We collect here the work function and density of states near the Fermi level of 12 films that contain boron. LDA calculations in VASP provide every value. The crystal structures rest on a relaxation with PBEsol, carried out before the present calculations.

\begin{tabular}{lrrrr}
\hline
crystal & crystal structure & film & work function (eV) & DOS within 0.2 eV of the Fermi level (states/eV per atom) \\
\hline
MgB2(10-11) & – & 11 Å, Mg at the surface & 3.785 & 0.272 \\
Mg3Al2B10(10-11) & – & 11 Å, Al at the surface & 4.586 & 0.248 \\
CoB(001) & Pnma & 7.8 Å & 5.392 & 0.750 \\
FeNiB2(010) & Pmn2\_1 & 10.2 Å & 4.810 & 0.716 \\
Cr3B2(101) & P4/mbm & 8.9 Å & 4.501 & 0.897 \\
Co2B(101) & I4/mcm & 6.4 Å & 5.102 & 1.299 \\
MnB(001) & Pnma & 8.1 Å & 5.110 & 0.784 \\
ScBSe3(100) & I-4m2 & 5.4 Å & 5.041 & 0.512 \\
Mg3Au2B10(10-11) & – & 11 Å, Au at the surface & 4.936 & 0.175 \\
AlBP2(100) & C2/m & 17.6 Å & 5.509 & 0.156 \\
FeB4(010) & Pnnm & 5.3 Å & 6.116 & 0.497 \\
CoW2B2(100) & Immm & 4.7 Å & 4.890 & 0.850 \\
\hline
\end{tabular}

At the top of the range in work function stands FeB4(010) with 6.116 eV. At the bottom stands MgB2(10-11) with 3.785 eV. In this set, the work function does not follow the density of states near the Fermi level in any recognizable way.